Calculated Young's modulus and Debye temperature of crystals that contain mercury

Calculations with Stillinger-Weber in LAMMPS 22 Jul 2025 were made for 7 crystals that contain mercury, and the Young's modulus and Debye temperature obtained from them are listed below. Not all of these crystals were necessarily possible to make. The calculations did not decide this, and some existed only on paper.

| crystal | Young's modulus (GPa) | elastic Debye temperature (K) |
|---|---|---|
| Zn3CdHgTe5 (Cm) | 49.9 | 185.12 |
| ZnCdHg2S4 (Amm2) | 72.0 | 243.41 |
| CdHg6Te4Se3 (R3m) | 44.6 | 154.79 |
| Cd3Hg3Te2SeS3 (P31m) | 60.1 | 201.84 |
| ZnHg3Te4 (Cm) | 42.6 | 151.98 |
| HgCdSe2 (R3m) | 63.8 | 205.39 |
| HgCdSe2 (P6_3mc) | 63.9 | 205.46 |

Sorted by the Debye temperature, the crystals stood in exactly the same order as when sorted by the Young's modulus, without exception.